Table of volume per atom and density for crystals of four elements

The volume per atom and density shown here for 19 crystals of four elements are calculated values. VASP 6.6.1 was used, with BLYP as the method. With BLYP, volumes tend to come out slightly too large, and the densities correspondingly slightly too low.

```
crystal,volume per atom (Å³),density (g/cm³)
ZnFeCoSi (F-43m),12.799,6.75
TiSnPb2O6 (P4/mmm),13.734,8.18
SrZr2PbO6 (P4/mmm),15.017,6.34
YScAlN3 (Imm2),12.102,4.64
Mg4TeSe2S (Cm),28.440,3.03
TaNbCN (P4/mmm),11.542,10.79
ZrIn2S2N2 (P-6m2),19.072,5.14
Li2Zn2AsP (P-4m2),17.751,3.91
BaSrZr2O6 (P4/mmm),15.271,5.47
Ba2TiSnO6 (Pmm2),14.631,6.10
TiMoCN (R3m),10.470,6.73
KHf2BiO6 (Pmm2),14.846,7.84
Ba2MgWO6 (Fm-3m),14.277,6.73
Al4CN2O (I-42m),11.266,3.02
Sr2TiSnO6 (P4/mmm),13.458,5.40
ZrHfCN (P4/mmm),12.770,9.61
LaYRu6Sn4 (P6/mmm),21.182,8.55
LaYRh6Sn4 (P6/mmm),21.265,8.59
RbCa2AsSe (I-4m2),42.901,2.47
```

When the density and the volume per atom are compared across the table, no consistent relation is found. Densities follow from two quantities: the mean atomic mass in u and the volume per atom in Å³. The first is divided by the second, and the quotient times 1.6605 is the density in g/cm³. Although the density is nearly the same for Mg4TeSe2S (3.03 g/cm³) and Al4CN2O (3.02 g/cm³), their volume per atom is not: 28.440 Å³ for Mg4TeSe2S, 11.266 Å³ for Al4CN2O.